Band gap, density and mean nearest-neighbour distance of crystals of space group Fm-3m

Below are band gap, density and mean nearest-neighbour distance of 11 crystals of space group Fm-3m. They come from PBEsol calculations run in SIESTA 5.4.2.

```
crystal	band gap (eV)	density (g/cm³)	mean nearest-neighbour distance (Å)
Cu7Rh	0.000	9.76	2.544
Ba2CaWO6	2.705	6.72	2.170
Ba2TiNbO6	0.000	6.47	2.178
LaH3	0.000	5.64	2.385
Cs2PdI6	0.000	5.62	2.970
Rb2InAgF6	1.520	4.76	2.333
Rb2AgSbBr6	0.661	4.31	2.983
Cs2PbCl6	0.888	4.10	2.816
Cs2NaYBr6	4.100	4.07	2.998
Cs2LiYCl6	4.766	3.45	2.788
CaMg3	0.000	1.86	3.201
```

Of all entries, Cu7Rh has the highest density (9.76 g/cm³). CaMg3 has the lowest (1.86 g/cm³). Where the mean nearest-neighbour distance is larger, the density is usually lower. The tendency does not hold for Rb2AgSbBr6 and Cs2LiYCl6. Rb2AgSbBr6 has a larger mean nearest-neighbour distance (2.983 Å vs. 2.788 Å). Its density is nonetheless higher (4.31 g/cm³ vs. 3.45 g/cm³).